Calculated minimum direct gap and ionisation energy of films with (001) faces

For 8 films with (001) faces, the table gives the minimum direct gap and ionisation energy as we calculate them with PBEsol, using GPAW.

```
crystal	crystal structure	film	minimum direct gap (eV)	ionisation energy (eV)
Ge3Sn2O10(001)	–	7 Å, Sn at the surface	0.17	5.7
PbSe(001)	rock salt	12.3 Å	0.80	4.4
HfTiO4(001)	P2/c	10.1 Å	2.20	6.1
Zn3Hg2F10(001)	–	8 Å, Hg at the surface	2.23	6.7
SiGeO4(001)	P-42_1m	5.6 Å	3.09	8.1
NaHS(001)	P2_1/m	11.6 Å	3.18	5.2
K2MgH2F2(001)	I4/mmm	19.9 Å	3.72	4.3
SnF2(001)	P2_12_12_1	16.3 Å	3.82	5.6
```

The ionisation energy does not follow the minimum direct gap in any clear way in this set.